Point defects in crystals that contain silicon and their distance to the site's neighbours, density of states near the Fermi level and change in volume per atom

The table below lists distance to the site's neighbours, density of states near the Fermi level and change in volume per atom for 9 point defects in crystals that contain silicon. All values were calculated with PBEsol in Quantum ESPRESSO.

| crystal | crystal structure | defect | mean distance to neighbours (Å) | DOS within 0.4 eV of the Fermi level (states/eV per atom) | change in volume (%) |
|---|---|---|---|---|---|
| Si8GeC7 | Pm | 14.3% N | 1.9165 | 0.17 | −1.211 |
| WSi2 | I4/mmm | V-doped, cell of 27 atoms | 2.5744 | 0.18 | −0.660 |
| Si5C | P-6m2 | 10% B | 1.6645 | 0.18 | −8.275 |
| WSiGe | I4mm | 11.1% Ta | 2.6729 | 0.23 | 0.743 |
| Ni3PdSi4 | Pm | 25% In | 2.6444 | 0.29 | 8.396 |
| NiSi | Pnma | 6.25% As | 2.4588 | 0.29 | 1.123 |
| MoSi4C5 | P3m1 | 20% N | 2.0042 | 0.30 | −2.097 |
| TiNbSi4 | C2/m | 25% W | 2.6590 | 0.43 | −0.645 |
| Sc5Si3 | P6_3/mcm | Zr-doped, cell of 32 atoms | 3.1990 | 0.69 | −0.311 |

Ni3PdSi4 with 25% In has the largest change in volume per atom in the table, at 8.396 %. Si5C with 10% B has the smallest, at −8.275 %. Crystals with a larger distance to the site's neighbours mostly have a larger change in volume per atom as well. It is a tendency, not a strict rule. Compare TiNbSi4 with 25% W with NiSi with 6.25% As. TiNbSi4 with 25% W has the larger distance to the site's neighbours of the two, 2.6590 Å against 2.4588 Å. Its change in volume per atom is still smaller, −0.645 % against 1.123 %. A further case is Zr-doped Sc5Si3 next to Ni3PdSi4 with 25% In. The distance to the site's neighbours is 3.1990 Å for Zr-doped Sc5Si3 and 2.6444 Å for Ni3PdSi4 with 25% In, which makes it larger for Zr-doped Sc5Si3. The change in volume per atom of Zr-doped Sc5Si3, at −0.311 %, is still smaller than that of Ni3PdSi4 with 25% In, at 8.396 %. With 2.6729 Å and 2.6444 Å, WSiGe with 11.1% Ta and Ni3PdSi4 with 25% In are close in distance to the site's neighbours. In change in volume per atom they are not, at 0.743 % against 8.396 %. Split the table by whether the crystals contain carbon. The 3 that do average −3.861 % in change in volume per atom, the others 1.441 %.